Calculations with HSE06, carried out in the unnamed plane-wave code, give the distance to the site's neighbours and maximum gap near the Fermi level of the 7 point defects in crystals that contain oxygen listed below.

| crystal | crystal structure | defect | mean distance to neighbours (Å) | max. gap near the Fermi level (eV) |
|---|---|---|---|---|
| GeO2 | P4_2/mnm | Pb-doped, cell of 24 atoms | 2.078 | 3.031 |
| NbGaO4 | C2/m | Se-doped, cell of 36 atoms | 2.363 | 3.155 |
| TiBi2O5 | Cmc2_1 | S-doped, cell of 32 atoms | 2.246 | 3.596 |
| CaTiGeO5 | C2/c | Pb-doped, cell of 32 atoms | 2.012 | 3.608 |
| Li2O | Pnma | Cd-doped, cell of 48 atoms | 2.335 | 3.614 |
| Ba2LaNbO6 | C2/m | S-doped, cell of 40 atoms | 2.495 | 4.195 |
| SiO2 | I-42d | Se-doped, cell of 24 atoms | 2.235 | 5.497 |

Judging from these values, distance to the site's neighbours and maximum gap near the Fermi level are not related in any evident manner. The distance to the site's neighbours spans from 2.012 Å for Pb-doped CaTiGeO5 up to 2.495 Å for S-doped Ba2LaNbO6. S-doped TiBi2O5 and Se-doped SiO2 have nearly the same distance to the site's neighbours, 2.246 Å and 2.235 Å, but clearly different maximum gap near the Fermi level, 3.596 eV and 5.497 eV.